In this experiment 18 crystals that contain germanium were calculated with PBE in the unnamed plane-wave code, and their formation energy and mean nearest-neighbour distance are set out below.

| crystal | structure | formation energy (eV/atom) | mean nearest-neighbour distance (Å) |
|---|---|---|---|
| SiGe2Pb | P-4m2 | 0.22 | 2.546 |
| GeO2 | P6_422 | −1.52 | 1.753 |
| GeSnO4 | Imm2 | −1.55 | 1.951 |
| Si4Ge3Sn | Pm-3m | 0.40 | 2.681 |
| Hg4GeSnSe8 | C2 | −0.25 | 2.562 |
| Si4GeSn3 | Pm-3m | 0.40 | 2.783 |
| Zr4Pd3PtSi3Ge | Pm | −1.02 | 2.595 |
| Ge7Sn | P-43m | 0.03 | 2.534 |
| Ge3Se2S | Immm | −0.21 | 2.768 |
| Zr2WMoSi4Ge4 | Pmc2_1 | −0.24 | 2.744 |
| Si8GeSn2C5 | P3m1 | 0.58 | 2.037 |
| GeSn14C | F-43m | 0.22 | 2.645 |
| GeSn2N4 | R3m | 0.27 | 2.038 |
| Co4SiGe | P-6m2 | −0.21 | 2.328 |
| Sc2Ge3Te3Se3 | C2/m | −0.64 | 2.787 |
| Hf5Ge3 | P6_3/mcm | −0.67 | 2.749 |
| TaMo3Si4Ge4 | I4mm | −0.27 | 2.659 |
| Co2PdPtSi2Ge2 | Pm | −0.45 | 2.360 |

Of the crystals in the table, Si8GeSn2C5 has the highest formation energy, at 0.58 eV/atom, and GeSnO4 the lowest, at −1.55 eV/atom. No clear relation between the mean nearest-neighbour distance and the formation energy appears in this table. With nearly equal mean nearest-neighbour distance, 2.783 Å for Si4GeSn3 and 2.787 Å for Sc2Ge3Te3Se3, the two crystals differ clearly in formation energy: 0.40 eV/atom against −0.64 eV/atom.